**Crystals of three elements: formation energy, minimum optical phonon frequency and elastic constant C13**

For 14 crystals of three elements we now have formation energy, minimum optical phonon frequency and elastic constant C13, calculated at the MACE-MPA-0+D3(BJ) level in MACE. They are all in the table.

```
crystal   structure  formation energy (eV/atom)  min. optical phonon at Γ (cm⁻¹)  C13 (GPa)
AlIn3O6          R3                       -2.12                            130.6        109
YInO3           R32                       -2.75                            127.4        108
YInN2         P-4m2                       -0.75                            124.1         89
ScGa5N6          R3                       -0.80                            133.1         85
YAlS3           R32                       -1.60                             97.6         65
AlGaSe3         R32                       -0.63                             53.5         47
LiNbS3          R3c                       -1.00                             50.3         38
In5SbAs4        R3m                       -0.14                             24.9         35
LiInS2         R-3m                       -1.04                            155.7         33
AlIn3Bi4       P3m1                        0.12                             17.4         30
MgSn3O4        P4mm                       -1.72                             33.0         26
PtSnS4         P3m1                       -0.49                             23.1         21
As2Te2Se       R-3m                       -0.06                             60.6         21
ZnSn3O4        P4mm                       -1.38                             19.2         20
```

The elastic constant C13 runs from 20 GPa for ZnSn3O4 up to 109 GPa for AlIn3O6. On the whole, crystals with a higher elastic constant C13 also have a higher minimum optical phonon frequency, though not every pair follows this. Not every pair follows it. For YInN2 the elastic constant C13 is 89 GPa and for LiInS2 it is 33 GPa, but the minimum optical phonon frequency of YInN2 (124.1 cm⁻¹) is lower than that of LiInS2 (155.7 cm⁻¹). Splitting the table: the 3 crystals that contain yttrium average 87 GPa in elastic constant C13, the rest 42 GPa.